Collected here are the elastic constant C44, elastic constant C12 and shear modulus of 11 crystals that contain copper, as obtained from PET-OMAD-S calculations in UPET.

| crystal | structure | C44 (GPa) | C12 (GPa) | shear modulus (GPa) |
|---|---|---|---|---|
| ZrCu2WO6 | R-3 | 71.7 | 176 | 72 |
| NiCuSn | I4/mmm | 62.4 | 111 | 47 |
| ScCu2 | I4/mmm | 60.1 | 102 | 47 |
| CuAg | P4/mmm | 68.5 | 85 | 42 |
| MgCu3 | R-3m | 39.8 | 70 | 31 |
| GaCu3N | Pm-3m | 19.7 | 100 | 27 |
| AlCuTe2 | I-42d | 29.8 | 47 | 21 |
| CuAg5Sn6 | R-3 | 26.7 | 72 | 15 |
| Ga3Cu2 | P-3m1 | 13.3 | 79 | 11 |
| CuBr | wurtzite | 8.1 | 49 | 10 |
| Cs2ScCuCl6 | P-3m1 | 4.0 | 11 | 7 |

Among these crystals, the highest elastic constant C12 belongs to ZrCu2WO6 (176 GPa) and the lowest elastic constant C12 to Cs2ScCuCl6 (11 GPa). A tendency can be seen for the elastic constant C12 to be higher in crystals whose shear modulus is higher. MgCu3 and Ga3Cu2 run against this tendency: the shear modulus of MgCu3 is higher (31 GPa against 11 GPa), yet its elastic constant C12 is lower (70 GPa against 79 GPa).